## Crystals of space group P6/mmm: density and mean nearest-neighbour distance

The table lists density and mean nearest-neighbour distance for 14 crystals of space group P6/mmm, calculated with PET-MAD-S 1.6 in UPET 0.3.1. The mean atomic mass is not a calculated result. It follows from the formula.

| crystal | mean atomic mass (u) | density (g/cm³) | mean nearest-neighbour distance (Å) |
|---|---|---|---|
| Sc2Zr2Al3 | 50.5 | 4.2 | 2.82 |
| BaSrAu10 | 182.9 | 13.9 | 2.90 |
| BaAu2 | 177.1 | 10.4 | 3.03 |
| MgCdC12 | 20.1 | 2.8 | 1.65 |
| LaGa2 | 92.8 | 6.5 | 2.77 |
| LaPt5 | 185.7 | 16.5 | 2.77 |
| NbGa2 | 77.5 | 8.1 | 2.64 |
| ScBe5 | 15.0 | 2.4 | 2.26 |
| LiZnC12 | 15.5 | 2.1 | 1.67 |
| HfSi2 | 78.2 | 8.1 | 2.51 |
| LaCu2 | 88.7 | 7.2 | 2.70 |
| NbP2 | 51.6 | 5.8 | 2.53 |
| KIn9Co2 | 99.2 | 7.0 | 2.78 |
| LaIr3B2 | 122.9 | 14.8 | 2.35 |

Of all entries, LaPt5 has the highest density (16.5 g/cm³) and LiZnC12 the lowest (2.1 g/cm³). The mean atomic mass is mostly higher where the density is higher.

Against this tendency, the density of NbGa2 exceeds that of LaGa2 (8.1 g/cm³ against 6.5 g/cm³), while its mean atomic mass is lower: 77.5 u against 92.8 u. Although its atoms are heavier, LaGa2 is less dense than NbGa2. They take up more room, 23.7 Å³ per atom compared with 15.8 Å³, and since density is mean atomic mass over volume per atom, this decides it. Another exception: HfSi2 has a higher density than KIn9Co2 (8.1 g/cm³ against 7.0 g/cm³) and still a lower mean atomic mass (78.2 u against 99.2 u). More room per atom makes KIn9Co2 the less dense crystal: 23.4 Å³, against 16.0 Å³ for HfSi2. That more than offsets its heavier atoms. The 4 entries that contain lanthanum average 11.2 g/cm³ in density, against 6.5 g/cm³ for all other entries.